## Computed values of volume per atom and elastic constant C13 for crystals that contain bromine

Calculations with LDA in the unnamed plane-wave code gave the volume per atom and elastic constant C13 of 7 crystals that contain bromine, which are collected in this table.

<table>
<tr><th>crystal</th><th>structure</th><th>volume per atom (Å³)</th><th>C13 (GPa)</th></tr>
<tr><td>Au2BrCl</td><td>R-3m</td><td>20.28</td><td>74</td></tr>
<tr><td>Cu2BrCl</td><td>R-3m</td><td>16.20</td><td>72</td></tr>
<tr><td>Ag2BrCl</td><td>R-3m</td><td>20.46</td><td>62</td></tr>
<tr><td>Na2BrCl</td><td>R-3m</td><td>22.28</td><td>21</td></tr>
<tr><td>Li2BrCl</td><td>R-3m</td><td>17.01</td><td>20</td></tr>
<tr><td>Cs2GeI5Br</td><td>I4mm</td><td>36.66</td><td>14</td></tr>
<tr><td>Cs2TiI5Br</td><td>I4mm</td><td>36.55</td><td>14</td></tr>
</table>

Where the elastic constant C13 was higher, the volume per atom was usually smaller. Ag2BrCl and Li2BrCl went against this. With an elastic constant C13 of 62 GPa, Ag2BrCl exceeded Li2BrCl, at 20 GPa, yet the volume per atom of Ag2BrCl was 20.46 Å³ and thus larger than the 17.01 Å³ of Li2BrCl. The elastic constant C13 showed no steady trend down the group in the series Cu2BrCl 72 GPa, Ag2BrCl 62 GPa, Au2BrCl 74 GPa. Measured volumes are usually slightly larger than those from LDA, so the densities from LDA tend to be slightly too high.